### Calculated mean nearest-neighbour distance, formation energy and density for crystals of space group P3m1

Values of mean nearest-neighbour distance, formation energy and density for 9 crystals of space group P3m1. They were calculated in UPET 0.3.1 with PET-OMAD-S. The column for mean atomic mass is not computed. It is taken from the chemical formula.

| crystal | mean nearest-neighbour distance (Å) | mean atomic mass (u) | formation energy (eV/atom) | density (g/cm³) |
|---|---|---|---|---|
| Ge4SnPb | 2.5687 | 102.74 | 0.14 | 6.172 |
| HgBiS2 | 2.5790 | 118.42 | −0.02 | 7.200 |
| AlGa2BAs4 | 2.3093 | 59.62 | −0.11 | 4.845 |
| Al3In3Sb2N4 | 2.2218 | 60.41 | −0.12 | 5.625 |
| GaIn3P4 | 2.4736 | 67.26 | −0.22 | 4.636 |
| Al3SbAs2 | 2.4914 | 58.76 | −0.30 | 3.923 |
| Al2GaIn3P6 | 2.4266 | 54.50 | −0.33 | 3.967 |
| TiTa2MoC2 | 2.1403 | 88.29 | −0.58 | 11.280 |
| ScGa2B3N6 | 1.6952 | 25.07 | −0.68 | 4.660 |

A higher formation energy mostly goes with a larger mean nearest-neighbour distance in this table. An example that breaks the trend is AlGa2BAs4, whose formation energy of −0.11 eV/atom is higher than the −0.30 eV/atom of Al3SbAs2, but whose mean nearest-neighbour distance of 2.3093 Å is smaller than the 2.4914 Å of Al3SbAs2. Al3In3Sb2N4 and Al2GaIn3P6 also break the trend. Al3In3Sb2N4 has the higher formation energy (−0.12 eV/atom against −0.33 eV/atom), but its mean nearest-neighbour distance of 2.2218 Å is smaller than the 2.4266 Å of Al2GaIn3P6. For formation energy, the top value is 0.14 eV/atom, for Ge4SnPb. The bottom value is −0.68 eV/atom, for ScGa2B3N6.